Calculated substitution energy and distance to the site's neighbours for cadmium-doped crystals

The table below covers 10 cadmium-doped crystals. The substitution energy and distance to the site's neighbours in it were calculated with PBE, using VASP.

| crystal | crystal structure | defect | substitution energy (eV) | mean distance to neighbours (Å) |
|---|---|---|---|---|
| Al2O3 | R3m | Cd-doped, cell of 35 atoms | 8.082 | 2.1148 |
| Al3GaIn2N6 | P3m1 | Cd-doped, cell of 48 atoms | 3.323 | 2.2054 |
| AlGa3O6 | R3 | Cd-doped, cell of 40 atoms | 7.293 | 2.2175 |
| NaLiN2O6 | R-3 | Cd-doped, cell of 40 atoms | 3.419 | 2.3483 |
| KAg2SbS4 | I-42m | Cd-doped, cell of 32 atoms | -0.167 | 2.6094 |
| Hf2Al3Cu | R-3m | Cd-doped, cell of 24 atoms | 1.341 | 2.6727 |
| LiCuO | I4/mmm | Cd-doped, cell of 36 atoms | 2.781 | 2.7252 |
| AlIr | P3m1 | Cd-doped, −3% biaxial strain in the (0001) plane, cell of 32 atoms | 2.269 | 2.7503 |
| LiPt2 | cubic Laves | Cd-doped, cell of 24 atoms | 0.496 | 3.1440 |
| In | bcc | Cd-doped, cell of 32 atoms | -0.041 | 3.2506 |

Now compare distance to the site's neighbours with substitution energy: crystals with a larger distance to the site's neighbours mostly have a lower substitution energy. Against the trend, Cd-doped AlIr has a larger distance to the site's neighbours than Cd-doped KAg2SbS4, 2.7503 Å against 2.6094 Å, and a substitution energy that is higher, 2.269 eV against -0.167 eV. If you look at Cd-doped Al3GaIn2N6 and Cd-doped AlGa3O6, the distance to the site's neighbours is close, 2.2054 Å versus 2.2175 Å, but the substitution energy is 3.323 eV versus 7.293 eV, which is a clear difference.